## Table of c-axis product of resistivity and mean free path and Drude plasma energy for crystals of two elements

Listed below are the calculated c-axis product of resistivity and mean free path and Drude plasma energy of 16 crystals of two elements. The calculations were done with PBEsol in FLEUR MaX-R8.1. The geometries entering these calculations come from a prior relaxation with PBE. The mean atomic mass is given for reference. It depends only on the formula and was not computed.

| crystal | c-axis product of resistivity and mean free path (×10⁻¹⁶ Ω m²) | Drude plasma energy (eV) | mean atomic mass (u) |
|---|---|---|---|
| LiPt (WC type) | 32.060 | 6.704 | 101 |
| AgAu (P4/mmm) | 10.406 | 8.298 | 152 |
| ZrH2 (I4/mmm) | 18.204 | 3.617 | 31 |
| IrRu (WC type) | 4.884 | 7.913 | 147 |
| HfH2 (I4/mmm) | 17.875 | 3.930 | 60 |
| PdRh (P4/mmm) | 3.887 | 7.450 | 105 |
| LiIr (WC type) | 864.940 | 6.968 | 100 |
| PdIr (P4/mmm) | 4.893 | 7.437 | 149 |
| AlAg (WC type) | 11.850 | 6.899 | 67 |
| NbIr (P4/mmm) | 6.269 | 7.691 | 143 |
| RuRe (WC type) | 5.104 | 7.418 | 144 |
| NbN (WC type) | 78.789 | 1.567 | 53 |
| AuPt (P4/mmm) | 9.168 | 6.686 | 196 |
| AlCu (WC type) | 12.437 | 6.298 | 45 |
| NbP (WC type) | 32.556 | 2.166 | 62 |
| NbRh (P4/mmm) | 5.687 | 7.465 | 98 |

In most cases, a larger c-axis product of resistivity and mean free path goes together with a lower Drude plasma energy. A comparison of AgAu with PdIr runs against this tendency: AgAu has a larger c-axis product of resistivity and mean free path (10.406 ×10⁻¹⁶ Ω m² against 4.893 ×10⁻¹⁶ Ω m²), and yet its Drude plasma energy, 8.298 eV, is higher than the 7.437 eV of PdIr. LiIr and HfH2 are likewise an exception, since LiIr has the larger c-axis product of resistivity and mean free path, 864.940 ×10⁻¹⁶ Ω m² compared with 17.875 ×10⁻¹⁶ Ω m², but a Drude plasma energy that is higher: 6.968 eV compared with 3.930 eV. For the 4 crystals that contain iridium, the mean c-axis product of resistivity and mean free path comes to 220.247 ×10⁻¹⁶ Ω m². The other crystals give a mean of 19.835 ×10⁻¹⁶ Ω m². Of all entries, LiIr shows the largest c-axis product of resistivity and mean free path, at 864.940 ×10⁻¹⁶ Ω m², while PdRh shows the smallest c-axis product of resistivity and mean free path, at 3.887 ×10⁻¹⁶ Ω m². LiPt and NbP have nearly the same c-axis product of resistivity and mean free path (32.060 ×10⁻¹⁶ Ω m² and 32.556 ×10⁻¹⁶ Ω m²), but their Drude plasma energy differs clearly: 6.704 eV for LiPt and 2.166 eV for NbP.